For 9 crystals of the CdI2 type, the table gives formation energy, lattice parameter c, minimum optical phonon frequency and maximum zone-centre phonon frequency without LO shift as calculated with PBE in VASP.

```
crystal  formation energy (eV/atom)  c (Å)  min. optical phonon at Γ (cm⁻¹)  max. phonon at Γ, no LO shift (cm⁻¹)
BaSi2                        −0.368  5.341                            135.9                                390.26
Ta2B                         −0.378  5.043                            121.8                                636.21
Al2Si                         0.147  6.728                            112.1                                286.71
LiCu2                        −0.020  6.419                             88.8                                393.94
Cu2Ir                         0.059  6.387                             85.7                                237.63
Pt2Rh                         0.002  6.785                             73.8                                197.83
LiAg2                        −0.128  6.884                             51.7                                347.69
LiAu2                        −0.339  6.865                             34.5                                398.99
Al2Tl                         0.262  7.718                             20.2                                236.40
```

The formation energy ranges from −0.378 eV/atom for Ta2B to 0.262 eV/atom for Al2Tl. The maximum zone-centre phonon frequency without LO shift mostly falls as the formation energy rises: a higher formation energy tends to mean a lower maximum zone-centre phonon frequency without LO shift. One exception is Al2Si. Its formation energy is higher than that of Pt2Rh, 0.147 eV/atom against 0.002 eV/atom, but its maximum zone-centre phonon frequency without LO shift is higher, 286.71 cm⁻¹ against 197.83 cm⁻¹. The series LiCu2 −0.020 eV/atom, LiAg2 −0.128 eV/atom, LiAu2 −0.339 eV/atom replaces one element by the next in its group, and each step lowers the formation energy.